# Calculated density and volume per atom: crystals of space group Pm

The following 6 crystals of space group Pm are listed with their density and volume per atom, as calculated in UPET 0.3.1 with PET-MAD-S 1.6. The mean atomic mass is not a calculated result. It follows from the formula.

| crystal | mean atomic mass (u) | density (g/cm³) | volume per atom (Å³) |
|---|---|---|---|
| MgZnO2 | 30.4 | 4.28 | 11.8 |
| Ge5C3 | 49.9 | 5.81 | 14.3 |
| Ti2PdPtSi4 | 63.7 | 7.11 | 14.9 |
| Ca4ClF7 | 27.4 | 2.97 | 15.3 |
| Mg3In3Ge2 | 70.3 | 5.26 | 22.2 |
| K2GeSnCl6 | 48.2 | 2.64 | 30.4 |

The highest density belongs to Ti2PdPtSi4, at 7.11 g/cm³. The lowest belongs to K2GeSnCl6, at 2.64 g/cm³. The table shows a tendency toward a higher mean atomic mass in crystals with a higher density. Against the tendency: density 4.28 g/cm³ for MgZnO2 and 2.64 g/cm³ for K2GeSnCl6, mean atomic mass 30.4 u and 48.2 u. The mean atomic mass of MgZnO2 is thus lower despite its higher density. The density of K2GeSnCl6 is below that of MgZnO2 while its mean atomic mass is higher. Density is mean atomic mass divided by volume per atom, and the atoms of K2GeSnCl6 take up more room (30.4 Å³ against 11.8 Å³).